Calculated values of the band gap and ionisation energy for 11 single layers are collected in the table. The calculations used rev-vdW-DF2 in CP2K 2026.2. Structures were not relaxed with the method used here but earlier, with PBEsol.

```
crystal	band gap (eV)	ionisation energy (eV)
AlGaPBr	0.500	5.61
HfSe2	0.565	5.60
In2Sb6Te5Se6S	0.473	5.42
Sc2PICl2	0.973	4.88
Al2PBr	0.530	5.09
Bi2PICl2	1.233	5.17
PtSnTeSeS2	0.385	5.09
PtSnSe2S2	0.811	5.64
Sb2PICl2	1.003	5.13
WMoO4	1.203	6.77
ZrSe2	0.377	5.63
```

At the top of the range of band gap is Bi2PICl2 with 1.233 eV. At the bottom is ZrSe2 with 0.377 eV. Comparing the ionisation energy with the band gap does not reveal any clear pattern here. Take PtSnTeSeS2 (ionisation energy 5.09 eV, band gap 0.385 eV) and Sb2PICl2 (ionisation energy 5.13 eV, band gap 1.003 eV): nearly the same ionisation energy, but clearly different band gap. The 3 crystals that contain chlorine have a mean band gap of 1.070 eV. For the others, the mean is 0.606 eV.